The table lists the calculated mean nearest-neighbour distance and work function of 16 films that contain copper, obtained with PBEsol in Quantum ESPRESSO.

```
crystal         crystal structure                     film  mean nearest-neighbour distance (Å)  work function (eV)
Sr2CuO4(001)               I4/mmm                   18.3 Å                               2.0774                3.82
BaCaCuO3(001)                   –  13 Å, Ca at the surface                               2.1264                2.99
Ba2CuO3(010)                 Immm                    6.2 Å                               2.1513                3.01
Ni3Cu2Si4(111)                  –   9 Å, Cu at the surface                               2.2424                4.34
Al4Cu3Pt2(110)                  –  12 Å, Pt at the surface                               2.4378                4.89
Al4In2Cu3(110)                  –  12 Å, In at the surface                               2.4827                4.31
Cu5Pt(100)                   C2/m                   10.5 Å                               2.4834                4.66
FeCu3(110)                      –  10 Å, Fe at the surface                               2.4876                4.04
AlCu(10-10)                  R-3m                    5.6 Å                               2.4880                4.46
Cu3Pt(311)             Cu3Au type                    5.5 Å                               2.5008                4.88
CuIr(11-20)               WC type                    8.0 Å                               2.5235                4.70
Mg3Cu5(010)                  Amm2                   17.9 Å                               2.5433                4.29
Cu3Au(111)             Cu3Au type                    4.3 Å                               2.5608                5.11
Ga2Cu(001)                 P4/mmm                   11.5 Å                               2.5880                4.80
CuAu3Sn4(100)                C2/m                   10.8 Å                               2.6392                4.61
CuAu2(0001)                 P-3m1                   13.3 Å                               2.6443                4.98
```

Sr2CuO4(001) has the smallest mean nearest-neighbour distance (2.0774 Å), and CuAu2(0001) the largest (2.6443 Å). A larger work function tends to go with a larger mean nearest-neighbour distance. The tendency does not hold for Al4Cu3Pt2(110) and Mg3Cu5(010): the work function of Al4Cu3Pt2(110) is larger (4.89 eV against 4.29 eV), while its mean nearest-neighbour distance is smaller (2.4378 Å against 2.5433 Å). The tendency likewise fails for Cu3Pt(311) and CuAu3Sn4(100), since Cu3Pt(311) combines the larger work function, 4.88 eV against 4.61 eV, with a smaller mean nearest-neighbour distance, 2.5008 Å against 2.6392 Å.